**Band gap and effective electron mass of crystals that contain zirconium**

The table below gives band gap and effective electron mass for 11 crystals that contain zirconium, calculated with PW91 using FLEUR. The structures used here are not relaxed with the same method. They were relaxed earlier with PBEsol. The mean atomic mass in the table is not a result of the calculations. It follows directly from the formula.

\begin{tabular}{lrrr}
\hline
crystal & band gap (eV) & mean atomic mass (u) & electron mass (mₑ) \\
\hline
Sr2ZrSnO6 (I4/m) & 4.2 & 48 & 0.517 \\
Ca2ZrHfO6 (P4/mmm) & 3.5 & 45 & 0.516 \\
Sr2ZrSnO6 (P4/mmm) & 2.8 & 48 & 0.328 \\
PbZrO3 (cubic perovskite) & 2.5 & 69 & 0.276 \\
ZrSnPb2O6 (P4/mmm) & 2.4 & 72 & 0.285 \\
ZrSnO4 (Cmmm) & 2.2 & 46 & 0.374 \\
Lu2Zr2O7 (Fd-3m) & 2.1 & 59 & 0.568 \\
ZrSiO4 (Cmmm) & 1.5 & 31 & 0.587 \\
ZrGeO4 (Cmmm) & 1.4 & 38 & 0.377 \\
ZrPtGe (half-Heusler) & 1.3 & 120 & 1.123 \\
ZrSiC2 (P6\_3mc) & 0.7 & 36 & 0.221 \\
\hline
\end{tabular}

Within this set, there is no clear link between band gap and effective electron mass. Down one group of the periodic table, with everything else unchanged, the effective electron mass falls step by step: ZrSiO4 0.587 mₑ, ZrGeO4 0.377 mₑ, ZrSnO4 0.374 mₑ. ZrPtGe has the largest effective electron mass in the table, at 1.123 mₑ. The smallest effective electron mass belongs to ZrSiC2, at 0.221 mₑ.